The maximum gap near the Fermi level, substitution energy and distance to the site's neighbours of 12 indium-doped crystals are listed in the table below. All values were calculated at the PBEsol level with the unnamed plane-wave code.

| crystal | crystal structure | defect | max. gap near the Fermi level (eV) | substitution energy (eV) | mean distance to neighbours (Å) |
|---|---|---|---|---|---|
| Mg2SiO4 | spinel | In-doped, cell of 56 atoms | 3.63 | 5.738 | 2.25 |
| Si3Ge3N8 | Pm | In-doped, cell of 28 atoms | 2.63 | 5.412 | 2.03 |
| Mg2ZnO3 | P-3m1 | In-doped, cell of 48 atoms | 2.28 | 4.669 | 2.19 |
| MgCN2 | R-3m | In-doped, cell of 64 atoms | 2.21 | 4.129 | 2.37 |
| MnSiN2 | Pna2_1 | In-doped, cell of 32 atoms | 1.08 | 4.117 | 2.10 |
| ZnAlGaO4 | Imma | In-doped, cell of 28 atoms | 2.45 | 2.072 | 2.08 |
| Zn3Cd2Se4S | R3m | In-doped, cell of 40 atoms | 0.52 | 1.008 | 2.59 |
| CdS | R3m | In-doped, −0.75% biaxial strain in the (111) plane, cell of 32 atoms | 0.89 | 0.769 | 2.51 |
| MgSnAsP | I2_12_12_1 | In-doped, cell of 32 atoms | 0.85 | 0.608 | 2.58 |
| GaAgTe2 | I-42d | In-doped, cell of 32 atoms | 0.24 | 0.068 | 2.79 |
| Cu2O | Pn-3m | In-doped, cell of 48 atoms | 0.60 | 0.040 | 2.32 |
| BaNi2As2O8 | R-3 | In-doped, cell of 52 atoms | 0.92 | -0.717 | 2.15 |

The smallest maximum gap near the Fermi level is obtained for In-doped GaAgTe2, with 0.24 eV, and the largest for In-doped Mg2SiO4, with 3.63 eV. Crystals with a larger maximum gap near the Fermi level tend to have a higher substitution energy as well. A deviation is observed for In-doped BaNi2As2O8 compared with In-doped Zn3Cd2Se4S. Its maximum gap near the Fermi level is larger (0.92 eV against 0.52 eV), but its substitution energy (-0.717 eV) is lower than that of In-doped Zn3Cd2Se4S (1.008 eV). The mean maximum gap near the Fermi level amounts to 2.45 eV for the 3 crystals that contain silicon and to 1.22 eV for the others. All defects are neutral, and their energies refer to atoms exchanged with the pure elements.